The table below lists the surface energy, electron affinity and minimum direct gap of 11 films with (100) faces that contain oxygen, calculated with PBEsol in Quantum ESPRESSO.

```
crystal	crystal structure	film	surface energy (J/m²)	electron affinity (eV)	minimum direct gap (eV)
HfTiO4(100)	I-4m2	7.8 Å	0.8	3.8	3.4
MgTaNbO6(100)	P-42_1m	7.1 Å	1.1	5.2	2.8
Sc2O3(100)	C2/m	16.9 Å	1.1	2.8	3.8
Y2O3(100)	C2/m	11.3 Å	1.2	1.6	3.6
AlIn2Cu3O6(100)	C2/m	7.0 Å	1.8	5.5	0.2
GeO2(100)	Pbcn	4.3 Å	1.4	6.1	2.1
ZrO2(100)	P4_2/nmc	7.2 Å	1.1	2.5	3.5
BaCO3(100)	C2/m	10.1 Å	0.4	1.4	3.9
GaInO3(100)	C2/m	12.7 Å	0.5	4.9	1.9
MgSiO3(100)	C2/m	18.5 Å	0.2	3.3	4.6
TiSnO4(100)	Pmn2_1	7.7 Å	1.8	4.7	1.5
```

In terms of minimum direct gap, MgSiO3(100) comes out on top with 4.6 eV, and AlIn2Cu3O6(100) at the bottom with 0.2 eV. Where a crystal has a larger minimum direct gap than another, its electron affinity is in most cases smaller. Exceptions exist, such as MgSiO3(100) compared with Y2O3(100). The minimum direct gap of MgSiO3(100) (4.6 eV) is larger than that of Y2O3(100) (3.6 eV), but its electron affinity (3.3 eV) is larger than 1.6 eV. The same is seen when MgTaNbO6(100) is compared with TiSnO4(100). Although the minimum direct gap of MgTaNbO6(100) is larger (2.8 eV vs. 1.5 eV), the electron affinity of MgTaNbO6(100) is larger, at 5.2 eV compared with 4.7 eV for TiSnO4(100).